## Point defects in crystals that contain nitrogen and their change in volume per atom and maximum atomic spin moment

The table below lists the change in volume per atom and maximum atomic spin moment of 7 point defects in crystals that contain nitrogen, calculated with PBEsol in Quantum ESPRESSO.

```
crystal     crystal structure                                         defect  change in volume (%)  max. spin moment of an atom (μB)
Li2MnN2                 P-3m1                      C-doped, cell of 45 atoms                 0.452                               2.5
ScAl2Ga3N6                 Cm                                        5.56% C                 0.661                               0.4
YAl3N4                     Cm                                        6.25% C                 0.815                               0.4
NaNO3                    R-3c                                       12.5% Ge                 3.702                               0.2
ScAl2InN4                 I-4  25% Cd, −1% biaxial strain in the (001) plane                 4.960                               0.2
Ge2SiN4                 I-42d                                       12.5% In                 3.180                               0.1
Si2GeN4                    Cc                     Al-doped, cell of 28 atoms                 1.504                               0.1
```

In general, a larger maximum atomic spin moment goes with a smaller change in volume per atom in this table, though not in every case. Compared with Al-doped Si2GeN4, NaNO3 with 12.5% Ge has the larger maximum atomic spin moment (0.2 μB against 0.1 μB), but its change in volume per atom, 3.702 %, is larger than the 1.504 % of Al-doped Si2GeN4. Of all entries, ScAl2InN4 with 25% Cd has the largest change in volume per atom (4.960 %) and C-doped Li2MnN2 the smallest (0.452 %).